Calculations with revTPSS in VASP gave the minimum direct gaps of 11 crystals that contain selenium, which are listed in the table. Before these calculations, all structures were relaxed with PBEsol. The mean atomic mass in the table was not a result of the calculations but followed from the formula.

| crystal | mean atomic mass (u) | minimum direct gap (eV) |
|---|---|---|
| LiInSe2 (R-3m) | 69.9 | 1.23 |
| Cd3HgTe3Se (R3m) | 124.9 | 0.26 |
| Zn6SeS5 (P-4m2) | 52.6 | 2.11 |
| RuSe2 (Pnnm) | 86.3 | 1.25 |
| Al2GaInSe6 (R3) | 71.2 | 0.67 |
| Na2SeO4 (Cmcm) | 27.0 | 3.85 |
| Zr3HfSe8 (P-4m2) | 90.3 | 0.38 |
| Cd2TeSe (Cm) | 107.8 | 0.73 |
| MgCdSe2 (P3m1) | 73.7 | 1.62 |
| La3Y3TaNbSe14 (P1) | 93.8 | 0.75 |
| YAlSe3 (R-3c) | 70.6 | 0.86 |

The minimum direct gap ranged from 0.26 eV for Cd3HgTe3Se to 3.85 eV for Na2SeO4. Where the minimum direct gap was larger, the mean atomic mass was mostly lower.

RuSe2 and Al2GaInSe6 did not fit this. The minimum direct gap of RuSe2 was larger (1.25 eV against 0.67 eV), but its mean atomic mass, 86.3 u, was higher than the 71.2 u of Al2GaInSe6. Another exception was found for Cd2TeSe, which had a larger minimum direct gap than Zr3HfSe8 (0.73 eV and 0.38 eV) but a mean atomic mass that was higher (107.8 u and 90.3 u).